**Values of effective hole mass, effective electron mass and density calculated for crystals of space group P3m1**

For 6 crystals of space group P3m1, the effective hole mass, effective electron mass and density given below were calculated with r2SCAN in the unnamed plane-wave code. The mean atomic mass is independent of the calculations, being determined by the formula.

| crystal | mean atomic mass (u) | hole mass (mₑ) | electron mass (mₑ) | density (g/cm³) |
|---|---|---|---|---|
| TiSi2SnO8 | 29.2 | 1.72 | 1.178 | 2.3 |
| Mg6TeSeS4 | 40.1 | 0.49 | 0.261 | 2.7 |
| Si2Ge | 42.9 | 0.18 | 0.272 | 3.4 |
| Zn2CdO3 | 48.5 | 0.48 | 0.122 | 6.1 |
| YGa2In3N6 | 54.7 | 1.20 | 0.266 | 7.6 |
| ZnHgS2 | 82.5 | 0.30 | 0.102 | 6.1 |

Ordered by effective electron mass, the crystals fall roughly into the reverse order of mean atomic mass. Si2Ge is an exception: its effective electron mass is larger than that of Mg6TeSeS4 (0.272 mₑ against 0.261 mₑ), yet its mean atomic mass is higher (42.9 u against 40.1 u).